# Density and lattice parameter a for a set of crystals of space group P2/m that contain carbon

The density and lattice parameter a given below were computed for 20 crystals of space group P2/m that contain carbon at the PET-OMAD-S level, with UPET used for all runs.

| crystal | density (g/cm³) | a (Å) |
|---|---|---|
| Si5C | 2.588 | 6.252 |
| Si3C | 2.691 | 5.814 |
| AlAgB4C4 | 3.975 | 4.700 |
| Ti8Al4CN3 | 4.338 | 5.164 |
| CsKPtC2 | 5.002 | 5.193 |
| TiNbC2 | 6.537 | 5.361 |
| ZrInC2 | 7.241 | 5.671 |
| Ti3TaNb2C6 | 7.708 | 5.356 |
| Ti3Ta2NbC6 | 8.889 | 5.352 |
| ZrHf2In3C6 | 9.200 | 5.662 |
| TiTaC2 | 10.065 | 5.347 |
| HfInC2 | 10.190 | 5.665 |
| TiTa2VC4 | 10.404 | 5.286 |
| ZrTa2C3 | 11.841 | 5.515 |
| HfTa2NbC4 | 12.586 | 5.485 |
| ZrTa5C6 | 13.219 | 5.479 |
| ZrTa7C8 | 13.570 | 5.471 |
| Hf3CN2 | 13.672 | 5.556 |
| HfTa2C3 | 14.117 | 5.498 |
| Ta6CN5 | 15.307 | 5.352 |

Within this table, density cannot be predicted from lattice parameter a in any evident way.